In this example, VASP and r2SCAN were used to calculate the band gap and volume per atom for 9 crystals that contain magnesium, and the results are collected in the table below.

| crystal | structure | band gap (eV) | volume per atom (Å³) |
|---|---|---|---|
| LaMg | CsCl type | 0.00 | 31.484 |
| SrMg2Sb2 | P-3m1 | 1.33 | 30.429 |
| MgHgPb2As4 | I-4 | 0.00 | 29.661 |
| MgTe | NiAs type | 1.36 | 26.256 |
| Mg4Ga2Ag2Se3S5 | P1 | 2.37 | 23.362 |
| Mg4GaInAg2S8 | Amm2 | 2.44 | 22.767 |
| Mg4Ag3Au | Im-3m | 0.00 | 17.761 |
| MgAlGaO4 | Imma | 4.78 | 9.910 |
| MgZn2O3 | P-3m1 | 2.58 | 9.602 |

On average, the band gap is 3.20 eV for the 3 crystals that contain gallium and 0.88 eV for the remaining ones. Next, compare volume per atom and band gap. In this table, a larger volume per atom usually goes along with a smaller band gap. Not every pair follows it. Compare MgTe and Mg4Ag3Au: the volume per atom of MgTe is 26.256 Å³, that of Mg4Ag3Au is 17.761 Å³, but for the band gap we find 1.36 eV for MgTe and 0.00 eV for Mg4Ag3Au, so the band gap of MgTe is larger.